Distance to the site's neighbours and change in volume per atom of point defects in crystals that contain fluorine

Calculated quantities: distance to the site's neighbours and change in volume per atom. Set: 10 point defects in crystals that contain fluorine. Method: MACE-MPA-0+D3(BJ). Program: MACE 0.3.16.

| crystal | crystal structure | defect | mean distance to neighbours (Å) | change in volume (%) |
|---|---|---|---|---|
| MgF2 | rutile | 6.25% O, −2.4% biaxial strain in the (001) plane | 2.016 | 0.6 |
| KNaGeF6 | F-43m | 16.7% O | 1.846 | 3.6 |
| K2TiF6 | P-3m1 | Ca-doped, cell of 27 atoms | 2.889 | -0.5 |
| RbAlF4 | P4/mbm | Cd-doped, cell of 24 atoms | 2.201 | 12.5 |
| RbMgF3 | cubic perovskite | 12.5% Sr | 2.757 | 0.2 |
| LiF | I4/mmm | 25% O, −1.6% biaxial strain in the (001) plane | 1.996 | 0.8 |
| SrCaF4 | R-3m | In-doped, −1.5% biaxial strain in the (0001) plane, cell of 24 atoms | 2.406 | 0.6 |
| KBe2BO3F2 | R32 | Si-doped, cell of 36 atoms | 1.593 | 4.3 |
| NaLi4F5 | I4/mmm | Cd-doped, cell of 50 atoms | 2.218 | 2.6 |
| KMgF3 | cubic perovskite | 12.5% Cu | 2.037 | 0.7 |

Distance to the site's neighbours ranges from 1.593 Å for Si-doped KBe2BO3F2 to 2.889 Å for Ca-doped K2TiF6. A larger distance to the site's neighbours is mostly accompanied by a smaller change in volume per atom. Compare Cd-doped RbAlF4 (distance to the site's neighbours 2.201 Å, change in volume per atom 12.5 %) with LiF with 25% O (distance to the site's neighbours 1.996 Å, change in volume per atom 0.8 %). Here the crystal with the larger distance to the site's neighbours has the larger change in volume per atom. Cd-doped RbAlF4 and Cd-doped NaLi4F5 have nearly the same distance to the site's neighbours (2.201 Å and 2.218 Å) but clearly different changes in volume per atom (12.5 % and 2.6 %).